For 17 point defects in crystals that contain hafnium, the table gives the distance to the site's neighbours and density of states near the Fermi level that r2SCAN calculations in the unnamed plane-wave code yield.

| crystal | crystal structure | defect | mean distance to neighbours (Å) | DOS within 0.4 eV of the Fermi level (states/eV per atom) |
|---|---|---|---|---|
| HfTiIr2Si4 | Pm | 12.5% Zn, +2% biaxial strain in the (001) plane | 2.645 | 0.445 |
| Hf5Te4 | I4/m | S-doped, cell of 27 atoms | 2.697 | 0.541 |
| HfSi2 | Cmcm | Sc-doped, cell of 30 atoms | 2.783 | 0.209 |
| HfWN2 | P-6m2 | C-doped, cell of 36 atoms | 2.243 | 0.118 |
| HfTaSe4 | – | 4.17% Cl, sheet | 2.676 | 0.237 |
| HfTiSi2Ge2 | F222 | 12.5% Sc | 2.793 | 0.327 |
| Hf2Ta3NbC6 | Pm | O-doped, cell of 24 atoms | 2.365 | 0.238 |
| HfTi3N4 | Cmmm | 16.7% Pb | 2.336 | 0.480 |
| HfNi2Si2 | I4/mmm | Al-doped, cell of 25 atoms | 2.405 | 0.413 |
| Hf3Ge2 | P4/mbm | Sc-doped, cell of 30 atoms | 2.810 | 0.592 |
| ZrHf2NbN4 | Cmmm | Cl-doped, cell of 32 atoms | 2.524 | 0.311 |
| Zr3HfNb2N6 | P-6m2 | 16.7% Sn | 2.797 | 0.317 |
| HfC | rock salt | 3.7% F | 2.458 | 0.150 |
| HfN | rock salt | S-doped, cell of 54 atoms | 2.440 | 0.291 |
| HfSi | Pnma | 6.25% Nb | 2.716 | 0.267 |
| HfAl2 | P6_3/mmc | Sc-doped, cell of 36 atoms | 3.125 | 0.336 |
| Hf4CN2 | I-4m2 | Zr-doped, cell of 35 atoms | 2.327 | 0.457 |

Across the table, the density of states near the Fermi level and the distance to the site's neighbours vary without any evident connection. Of all entries, Sc-doped Hf3Ge2 has the highest density of states near the Fermi level, at 0.592 states/eV per atom, and C-doped HfWN2 the lowest density of states near the Fermi level, at 0.118 states/eV per atom.